Elastic constant C44, minimum direct gap, minimum optical phonon frequency and lattice parameter a of crystals of space group P3m1 that contain tellurium

For 12 crystals of space group P3m1 that contain tellurium, the elastic constant C44, minimum direct gap, minimum optical phonon frequency and lattice parameter a were calculated with PBEsol in VASP and are given in the table.

| crystal | C44 (GPa) | minimum direct gap (eV) | min. optical phonon at Γ (cm⁻¹) | a (Å) |
|---|---|---|---|---|
| Zn3CdTe3Se | 17 | 0.2 | 26.54 | 4.28 |
| Zn2HgTe3 | 17 | 0.2 | 23.85 | 4.39 |
| MgHgTe2 | 10 | 0.3 | 25.51 | 4.59 |
| Cd5HgTe6 | 12 | 0.3 | 15.40 | 4.59 |
| NaSbTe2 | 3 | 0.4 | 37.60 | 5.20 |
| ZnBeHgTe3 | 20 | 0.5 | 25.25 | 4.28 |
| Mg3HgTe2S2 | 12 | 0.5 | 21.35 | 4.30 |
| Zn4Te3Se | 20 | 0.6 | 34.75 | 4.21 |
| MgCdTeSe | 11 | 0.8 | 35.08 | 4.42 |
| Mg3CdTeS3 | 13 | 0.9 | 33.10 | 4.17 |
| Be2Cd2TeSe3 | 17 | 1.1 | 25.73 | 4.02 |
| ZnBeTe2 | 25 | 1.8 | 49.22 | 4.12 |

Among these crystals, the elastic constant C44 is highest for ZnBeTe2 (25 GPa) and lowest for NaSbTe2 (3 GPa). The elastic constant C44 tends to fall as the lattice parameter a rises across the table. Compared with Mg3CdTeS3, ZnBeHgTe3 goes against the tendency. Its lattice parameter a is larger (4.28 Å against 4.17 Å), but its elastic constant C44 is higher (20 GPa against 13 GPa).